The density of states near the Fermi level and work function of films that contain titanium from calculation

Calculations with rev-vdW-DF2 in CP2K 2026.2 gave the density of states near the Fermi level and work function for 9 films that contain titanium, which are tabulated below. The calculations were carried out on structures relaxed with PBEsol.

```
crystal             crystal structure    film  DOS within 0.2 eV of the Fermi level (states/eV per atom)  work function (eV)
ZrTi3(0001)                  P6_3/mmc   7.0 Å                                                      1.858                4.58
TiSi(001)                        Pnma   5.0 Å                                                      1.223                4.50
TiAl2Cu(110)                   P4/mmm   6.0 Å                                                      0.779                4.44
TiNb3Al2Ru6(10-10)              P-3m1   7.5 Å                                                      0.692                4.24
TiGaSb(100)                      Fdd2   3.9 Å                                                      0.645                4.59
TiWSi2Ge2(110)                   F222   6.2 Å                                                      0.580                4.44
Hf2TiN3(001)                     Immm  18.7 Å                                                      0.488                3.79
Ti3AlN4(11-20)                   P3m1   6.4 Å                                                      0.403                3.64
Ti2BC(100)                     P2_1/m   8.7 Å                                                      0.356                3.46
```

The extremes of the density of states near the Fermi level were 1.858 states/eV per atom for ZrTi3(0001) and 0.356 states/eV per atom for Ti2BC(100). A higher density of states near the Fermi level was, as a rule, accompanied by a larger work function. One deviation concerned TiSi(001) and TiGaSb(100). Although TiSi(001) had the higher density of states near the Fermi level, with 1.223 states/eV per atom against 0.645 states/eV per atom, its work function (4.50 eV) was smaller than that of TiGaSb(100) (4.59 eV).